Electronic permittivity and band gap for a set of crystals of three elements

The following values of the electronic permittivity and band gap refer to 12 crystals of three elements and were obtained from r2SCAN calculations performed with the unnamed plane-wave code.

```
crystal    structure  electronic relative permittivity  band gap (eV)
CaHfF6         Fm-3m                              1.88          8.252
MgCO3           R-3c                              2.66          5.822
ThHf2O6        P-31m                              4.18          5.117
HfSO           P2_13                              6.53          3.290
Cs3Bi2Br9      P-3m1                              3.70          2.878
LiAlTe2        I-42d                              5.56          2.783
GaInO3      P6_3/mmc                              4.09          2.221
Ga2CdSe4         I-4                              6.55          1.955
GeSnSe4          I-4                              6.40          1.859
BaWS4         I4_1/a                              5.14          1.772
NbCu3Se4       P-43m                              6.95          1.538
Al3BP4         P-43m                              8.33          1.311
```

A tendency can be seen for the electronic permittivity to be lower in those crystals whose band gap is larger. HfSO and GaInO3 illustrate that the relation is not strict: HfSO has the larger band gap of the two (3.290 eV against 2.221 eV), yet the higher electronic permittivity (6.53 against 4.09).